Scope: 9 crystals of space group P4/mmm that contain oxygen. Quantities: volume per atom and density of states near the Fermi level. Method: PBEsol, run in SIESTA. The mean atomic mass is given for reference. It comes from the formula, not from the calculations.

```
crystal    mean atomic mass (u)  volume per atom (Å³)  DOS within 0.2 eV of the Fermi level (states/eV per atom)
BaCaNb2O6                 45.92                 13.13                                                      0.243
Ca2Ti2O5                  28.43                 11.94                                                      0.362
BaCaTa2O6                 63.53                 13.07                                                      0.234
ZnGa2SiO6                 32.89                  9.97                                                      0.337
LiLaTa2O6                 60.37                 12.71                                                      0.272
Sr2NbPbO6                 57.13                 14.80                                                      0.084
Ba2CdHgO4                 81.46                 20.09                                                      0.150
Sr2HfNbO6                 54.26                 13.41                                                      0.209
Sr2TaBiO6                 66.12                 15.19                                                      0.092
```

As a rule, the density of states near the Fermi level is lower for the crystals whose volume per atom is larger. Compare Ba2CdHgO4 and Sr2NbPbO6. The volume per atom is 20.09 Å³ for Ba2CdHgO4 and 14.80 Å³ for Sr2NbPbO6, and the density of states near the Fermi level is 0.150 states/eV per atom for Ba2CdHgO4 and 0.084 states/eV per atom for Sr2NbPbO6. The crystal with the larger volume per atom thus has the higher density of states near the Fermi level, against the tendency.

The 3 crystals that contain strontium have a mean density of states near the Fermi level of 0.128 states/eV per atom. The others average 0.266 states/eV per atom. Ca2Ti2O5 has the highest density of states near the Fermi level in the table, 0.362 states/eV per atom, and Sr2NbPbO6 the lowest, 0.084 states/eV per atom. Whether all listed crystals can be made is not established by these calculations. Some are known only on paper.